**Table of band gaps for crystals that contain phosphorus**

The band gaps shown here for 8 crystals that contain phosphorus come from r2SCAN calculations run in VASP 6.6.1. Before these calculations, all structures had been relaxed with PBE+D3(BJ). The mean atomic mass isn't a calculated result. It follows directly from the formula.

<table>
<tr><th>crystal</th><th>structure</th><th>mean atomic mass (u)</th><th>band gap (eV)</th></tr>
<tr><td>CaHg2P2</td><td>I4/mmm</td><td>100.6</td><td>0.000</td></tr>
<tr><td>ScTl2AsP2</td><td>P-6m2</td><td>98.4</td><td>0.000</td></tr>
<tr><td>NbPI</td><td>P3m1</td><td>83.6</td><td>0.000</td></tr>
<tr><td>Hf2PS2Cl</td><td>Pm</td><td>81.3</td><td>0.461</td></tr>
<tr><td>BSbP2</td><td>P3m1</td><td>48.6</td><td>0.000</td></tr>
<tr><td>TaPF8</td><td>Cmmm</td><td>36.4</td><td>2.648</td></tr>
<tr><td>P2TeO8</td><td>Pnnm</td><td>28.9</td><td>0.529</td></tr>
<tr><td>LiInP2O6</td><td>C2</td><td>28.0</td><td>2.512</td></tr>
</table>

The mean atomic mass and the band gap mostly move in opposite directions, so a higher mean atomic mass usually means a smaller band gap. Not every pair fits. The mean atomic mass of Hf2PS2Cl is higher than that of BSbP2 (81.3 u against 48.6 u), and still the band gap of Hf2PS2Cl is larger (0.461 eV against 0.000 eV).